The table lists the change in volume per atom, density of states near the Fermi level and distance to the site's neighbours of 6 point defects in crystals that contain hafnium. All values come from calculations with r2SCAN in GPAW.

```
crystal    crystal structure    defect  change in volume (%)  DOS within 0.4 eV of the Fermi level (states/eV per atom)  mean distance to neighbours (Å)
ZrHfN2                 P-6m2   12.5% P                 6.108                                                        0.3                            2.594
HfMo2            cubic Laves    25% Sc                 0.083                                                        0.6                            3.169
HfTa2C3               I4/mmm    20% Zr                 0.218                                                        0.3                            2.285
HfB2                  P6/mmm  12.5% Mg                -0.314                                                        0.1                            2.508
Hf3Ge2                P4/mbm  8.33% Zr                 0.315                                                        0.6                            2.804
Ba2HfRuO6             P4/mmm   8.33% F                 1.282                                                        0.2                            2.206
```

A larger distance to the site's neighbours generally goes along with a higher density of states near the Fermi level in this table, although the trend is not strict. Compared with HfTa2C3 with 20% Zr, HfB2 with 12.5% Mg has a larger distance to the site's neighbours (2.508 Å against 2.285 Å) and still a density of states near the Fermi level that is lower (0.1 states/eV per atom against 0.3 states/eV per atom).